Defect formation energy, outward shift of the neighbours and maximum shift of a host atom for arsenic vacancies

This table holds defect formation energy, outward shift of the neighbours and maximum shift of a host atom of 7 arsenic vacancies. None of it is measured. I calculated everything with PBE in the unnamed plane-wave code.

| crystal | crystal structure | defect | defect formation energy (eV) | mean outward shift of neighbours (Å) | max. shift of a host atom (Å) |
|---|---|---|---|---|---|
| Sc2Ta2GaAs | F222 | As vacancy, cell of 35 atoms | 4.0 | 0.0 | 0.083 |
| GaInAs2 | R3m | As vacancy (next to 1 Ga and 3 In), cell of 31 atoms | 2.1 | -0.2 | 0.298 |
| Mg3SbAs | Pmm2 | As vacancy, cell of 29 atoms | 3.1 | 0.0 | 0.214 |
| Ga3InAs4 | Amm2 | As vacancy (next to 2 Ga and 2 In), cell of 31 atoms | 2.0 | -0.3 | 0.563 |
| TaAsBr | – | As vacancy, sheet, cell of 35 atoms | 1.2 | -0.1 | 0.385 |
| Al2Ga3As5 | R3m | As vacancy (site 3 of 5), cell of 39 atoms | 3.0 | -0.2 | 0.499 |
| In2SbAs | P-4m2 | As vacancy, cell of 31 atoms | 2.4 | -0.3 | 0.290 |

Of all entries, the As vacancy in Ga3InAs4 has the largest maximum shift of a host atom (0.563 Å) and the As vacancy in Sc2Ta2GaAs the smallest (0.083 Å). Where the maximum shift of a host atom is larger, the defect formation energy is mostly lower. The As vacancy in Al2Ga3As5 and the As vacancy in GaInAs2 go against this. The As vacancy in Al2Ga3As5 has the larger maximum shift of a host atom (0.499 Å against 0.298 Å), yet its defect formation energy is higher: 3.0 eV against 2.1 eV.

The defects are neutral, and their energies are for atoms exchanged with the pure elements.